Calculations with LDA+U, performed in VASP 6.6.1, yield the net spin moment per atom and band gap of the 8 crystals of three elements listed below. The crystal structures had previously been relaxed with PBE. The mean atomic mass is determined by the formula alone and requires no calculation.

| crystal | structure | net moment per atom (μB) | mean atomic mass (u) | band gap (eV) |
|---|---|---|---|---|
| VPO4 | Cmcm | 0.333 | 24.32 | 1.4 |
| FeSO4 | Cmcm | 0.667 | 25.32 | 3.8 |
| NaFeO2 | C2/m | 0.000 | 27.71 | 1.4 |
| NiAs2O6 | P-31m | 0.222 | 33.84 | 2.0 |
| ZnCoO2 | P3m1 | 0.750 | 39.08 | 0.8 |
| SrCo3O4 | Pm-3m | 1.123 | 41.05 | 0.0 |
| SrEu3O4 | Pm-3m | 2.625 | 75.94 | 0.0 |
| GdGeSn | I-4m2 | 2.386 | 116.20 | 0.0 |

The band gap and the mean atomic mass tend to move in opposite directions across the table. The tendency does not hold for NiAs2O6 and VPO4. With a band gap of 2.0 eV, NiAs2O6 exceeds VPO4 (1.4 eV), but the mean atomic mass of NiAs2O6, 33.84 u, is higher than that of VPO4, 24.32 u.